Calculated lattice parameter b, lattice parameter a, formation energy and density for crystals of space group P2/m that contain germanium

I calculated the lattice parameter b, lattice parameter a, formation energy and density of 6 crystals of space group P2/m that contain germanium with PBEsol, using Quantum ESPRESSO, and the table lists the results.

```
crystal	b (Å)	a (Å)	formation energy (eV/atom)	density (g/cm³)
Si3Ge	3.868	6.378	0.02	3.16
ZrTi2NbGe4	3.753	4.798	-0.50	7.08
Ti4Si3Ge	3.613	4.287	-0.60	4.97
SiGe2SnO8	2.921	4.418	-1.92	6.02
Li2CoGeO4	2.858	5.076	-1.66	4.94
SiGe3O8	2.831	4.359	-2.00	5.76
```

A higher formation energy mostly goes with a larger lattice parameter b in this table. The lattice parameter b of Li2CoGeO4 is smaller than that of SiGe2SnO8 (2.858 Å against 2.921 Å), even though Li2CoGeO4 has the higher formation energy (-1.66 eV/atom against -1.92 eV/atom). Taking only the 3 crystals that contain oxygen, I get a mean formation energy of -1.86 eV/atom. For the rest the mean is -0.36 eV/atom.